Results for crystals of two elements: volume per atom and density

For 9 crystals of two elements, the volume per atom and density were calculated with PBE+SOC, using the unnamed code. The values are collected below. The mean atomic mass needs no calculation of the crystal. It is fixed by the chemical formula.

| crystal | mean atomic mass (u) | volume per atom (Å³) | density (g/cm³) |
|---|---|---|---|
| RbBr (rock salt) | 83 | 43.2 | 3.2 |
| BaTe (zinc blende) | 132 | 60.0 | 3.7 |
| BaS (rock salt) | 85 | 33.2 | 4.2 |
| AlSn (WC type) | 73 | 25.2 | 4.8 |
| AgCl (rock salt) | 72 | 22.1 | 5.4 |
| ZrB (rock salt) | 51 | 14.7 | 5.7 |
| BaB2 (P6/mmm) | 53 | 15.2 | 5.8 |
| GaN (zinc blende) | 42 | 11.8 | 5.9 |
| WMo3 (Fm-3m) | 118 | 15.9 | 12.3 |

- Of the crystals in the table, WMo3 has the highest density, 12.3 g/cm³, and RbBr the lowest, 3.2 g/cm³.
- On the whole, the volume per atom falls as the density rises: where the density is higher, the volume per atom tends to be smaller.
- WMo3 and ZrB go the other way. Although the density of WMo3 is higher (12.3 g/cm³ versus 5.7 g/cm³), its volume per atom of 15.9 Å³ is larger than the 14.7 Å³ found for ZrB.
- The density of WMo3 is higher than that of ZrB even though WMo3 has the larger volume per atom. The reason is that its atoms are heavier on average, 118 u against 51 u. Density is mean atomic mass divided by volume per atom, so the heavier atoms more than make up for the extra room.